The table that follows gives calculated values of volume per atom and effective electron mass for 8 crystals of space group Cm. All calculations were run in VASP 6.6.1 with PBE+D3(BJ).

\begin{tabular}{lrr}
\hline
crystal & volume per atom (Å³) & electron mass (mₑ) \\
\hline
AsPN2Cl4 & 23.8 & 3.1 \\
W3MoSe2S6 & 17.9 & 0.6 \\
W4TeS7 & 18.5 & 0.5 \\
AlB5P3N3 & 11.8 & 0.5 \\
Sb4TeSe3S2 & 26.2 & 0.2 \\
BiSb3S6 & 24.2 & 0.2 \\
ZnBe2CdTe4 & 26.1 & 0.2 \\
AlGaIn2TeSe3 & 28.2 & 0.1 \\
\hline
\end{tabular}

Within this set, AsPN2Cl4 shows the largest effective electron mass and AlGaIn2TeSe3 the smallest. The table shows a general tendency for the effective electron mass to decrease with increasing volume per atom, even if individual crystals depart from it. Counter to this trend, the volume per atom of AsPN2Cl4 (23.8 Å³) is larger than that of AlB5P3N3 (11.8 Å³), and yet the effective electron mass of AsPN2Cl4 (3.1 mₑ) is larger than that of AlB5P3N3 (0.5 mₑ). Consider AsPN2Cl4 and BiSb3S6. Their volume per atom is practically the same, 23.8 Å³ against 24.2 Å³, but their effective electron mass is not, at 3.1 mₑ against 0.2 mₑ. It should be kept in mind that calculations like these cannot tell whether all of the crystals can be made. Several exist only on paper.